For 10 films with (100) faces that contain carbon, the work function and density of states near the Fermi level given here were obtained from calculations with r2SCAN, performed in the unnamed code. The crystal structures used in these calculations had previously been relaxed with PBE.

| crystal | crystal structure | film | work function (eV) | DOS within 0.2 eV of the Fermi level (states/eV per atom) |
|---|---|---|---|---|
| Nb2CN(100) | Imm2 | 4.5 Å | 3.93 | 0.701 |
| Fe7Ru2C3(100) | – | 8 Å, Ru at the surface | 4.24 | 0.614 |
| Fe3C(100) | – | 8 Å, Fe at the surface | 4.01 | 0.602 |
| Fe7Co2C3(100) | – | 8 Å, Co at the surface | 4.10 | 0.586 |
| WMoC(100) | I-4m2 | 4.3 Å | 4.15 | 0.509 |
| Zr3Ta2C5(100) | R-3m | 11.2 Å | 4.67 | 0.419 |
| Ta4NbC5(100) | C2/m | 4.6 Å | 4.51 | 0.371 |
| Hf5C2N3(100) | R-3m | 11.2 Å | 4.83 | 0.293 |
| Si2GeC(100) | Pmn2_1 | 5.0 Å | 5.16 | 0.275 |
| Si3GeC2(100) | I-4m2 | 9.8 Å | 4.60 | 0.125 |

A higher density of states near the Fermi level is, for the most part, accompanied by a smaller work function. Fe7Ru2C3(100) and Fe7Co2C3(100) do not follow the tendency. The density of states near the Fermi level is 0.614 states/eV per atom for Fe7Ru2C3(100) and 0.586 states/eV per atom for Fe7Co2C3(100), so higher for Fe7Ru2C3(100), while the work function of Fe7Ru2C3(100) (4.24 eV) is larger than that of Fe7Co2C3(100) (4.10 eV). A further exception is found for Hf5C2N3(100) and Si3GeC2(100): Hf5C2N3(100) has the higher density of states near the Fermi level of the two (0.293 states/eV per atom against 0.125 states/eV per atom), yet its work function of 4.83 eV is larger than that of Si3GeC2(100) (4.60 eV). Among the crystals in the table, 3 contain iron. Their mean density of states near the Fermi level is 0.601 states/eV per atom, compared with 0.385 states/eV per atom for the remainder. The highest density of states near the Fermi level in the table belongs to Nb2CN(100), with 0.701 states/eV per atom. The lowest density of states near the Fermi level is that of Si3GeC2(100), with 0.125 states/eV per atom.